**Point defects in crystals that contain oxygen: substitution energy and gap between filled and empty levels**

The table lists substitution energy and gap between filled and empty levels for 7 point defects in crystals that contain oxygen, calculated with r2SCAN in the unnamed code.

```
crystal,crystal structure,defect,substitution energy (eV),gap between filled and empty levels (eV)
Cu2O,Pn-3m,"Re-doped, cell of 24 atoms",3.431,0.3
BaTiO3,Amm2,"Gd-doped, cell of 40 atoms",2.577,0.0
Mg2ZnCdO4,P3m1,"P-doped, cell of 32 atoms",4.176,0.0
TiO2,I4_1/amd,"Ru-doped, cell of 30 atoms",7.488,0.6
BiFeO3,R3c,"Be-doped, cell of 40 atoms",-0.064,0.0
ZrO2,P2_1/c,"Ce-doped, cell of 24 atoms",0.827,2.3
HfO2,P4_2/nmc,"Gd-doped, cell of 24 atoms",2.914,0.0
```

Knowing the gap between filled and empty levels of a crystal in this set says little about its substitution energy. In substitution energy, the table spans from Be-doped BiFeO3, at −0.064 eV, up to Ru-doped TiO2, at 7.488 eV.

The defects are neutral, and their energies are for atoms exchanged with the pure elements.